This table gives net spin moments per atom for 9 crystals that contain hafnium. None of these values are measured. They come from PW91 calculations carried out in VASP. The crystal structures had been relaxed with PBEsol before these calculations. The mean atomic mass is included for reference. It is fixed by the formula, not computed. These results do not establish that every crystal listed can be made. Some exist only as computed structures.

```
crystal      structure  net moment per atom (μB)  mean atomic mass (u)
Hf3VO8            C2/m                      0.08                 59.53
HfTiV2O8          C222                      0.16                 38.02
HfVO4            I-4m2                      0.16                 48.90
HfCoNiSi2        I-4m2                      0.03                 70.46
Hf2TiRuO8         C222                      0.17                 52.83
HfCrCN            P3m1                      0.43                 64.13
HfTi2VO8           P-1                      0.08                 37.76
ZrHfCr2C2N2       P3m1                      0.41                 53.22
HfTiW2O8          P2/m                      0.03                 60.17
```

In this table there is no clear relation between the mean atomic mass and the net spin moment per atom. Averaged over the 6 crystals that contain oxygen, the net spin moment per atom is 0.11 μB. For the remaining crystals the mean is 0.29 μB.